## Minimum direct gaps for a set of crystals that contain selenium

Below are 12 crystals that contain selenium. Their minimum direct gaps come from WC calculations run in FLEUR. Before these calculations, the structures had been relaxed with r2SCAN. Mean atomic masses are given for comparison. They follow from the formula and are not an output of the calculations.

| crystal | mean atomic mass (u) | minimum direct gap (eV) |
|---|---|---|
| ZnSe (wurtzite) | 72.18 | 1.2 |
| Pb5Te2SeS2 (I4mm) | 143.43 | 0.6 |
| SnPbSeS (R3m) | 109.24 | 0.2 |
| Zn2SeS (R3m) | 60.45 | 1.3 |
| Ca2TeSe (R-3m) | 71.68 | 2.4 |
| Mg2SeS (P3m1) | 39.91 | 2.7 |
| KAuSe (Cmcm) | 105.01 | 2.0 |
| Mg3ZnSe4 (P-43m) | 56.77 | 2.0 |
| InTlSe2 (R3m) | 119.29 | 0.5 |
| Pb2SeS (P4/nmm) | 131.36 | 0.3 |
| Ca3SnSe4 (Pmmm) | 69.35 | 1.4 |
| Mg3TeSe2 (P3m1) | 59.74 | 1.5 |

The largest minimum direct gap in the set belongs to Mg2SeS at 2.7 eV, the smallest to SnPbSeS at 0.2 eV. Sorting by minimum direct gap roughly sorts by mean atomic mass as well, but in the opposite direction.

One case against the tendency: KAuSe has a minimum direct gap of 2.0 eV and Zn2SeS one of 1.3 eV, but the mean atomic mass of KAuSe (105.01 u) is higher than that of Zn2SeS (60.45 u). Averaged over the 3 crystals that contain lead, the minimum direct gap is 0.4 eV. Over the rest it is 1.7 eV.